Here we have 10 point defects in crystals that contain carbon, and for each of them the density of states near the Fermi level and outward shift of the neighbours as calculated with r2SCAN. The calculations were run in VASP.

```
crystal	crystal structure	defect	DOS within 0.4 eV of the Fermi level (states/eV per atom)	mean outward shift of neighbours (Å)
NbC	rock salt	Nb vacancy, cell of 53 atoms	0.31	0.04
Si5C	P-6m2	Si-on-C antisite, cell of 36 atoms	0.09	0.30
Hf2CN	P4/mmm	N-on-C antisite, cell of 32 atoms	0.22	0.02
Hf2SnC	P6_3/mmc	Sn-on-Hf antisite, cell of 32 atoms	0.31	0.08
Si3C	P3m1	Si vacancy (site 1 of 9), cell of 35 atoms	0.14	-0.46
HfTaNbC3	P3m1	Hf-on-Nb antisite, cell of 24 atoms	0.26	0.02
TaSiC2	P3m1	C vacancy (next to 3 Si and 1 Ta), cell of 35 atoms	0.38	-0.16
TiVC2	R-3m	V vacancy, cell of 27 atoms	0.31	0.06
TiMoC2	R-3m	Ti-on-Mo antisite, cell of 28 atoms	0.34	-0.02
NbVC	P3m1	Nb vacancy, cell of 26 atoms	0.55	0.07
```

We see no systematic link between the density of states near the Fermi level and the outward shift of the neighbours among these crystals. The outward shift of the neighbours spans from -0.46 Å for the Si vacancy in Si3C up to 0.30 Å for the Si-on-C antisite in Si5C.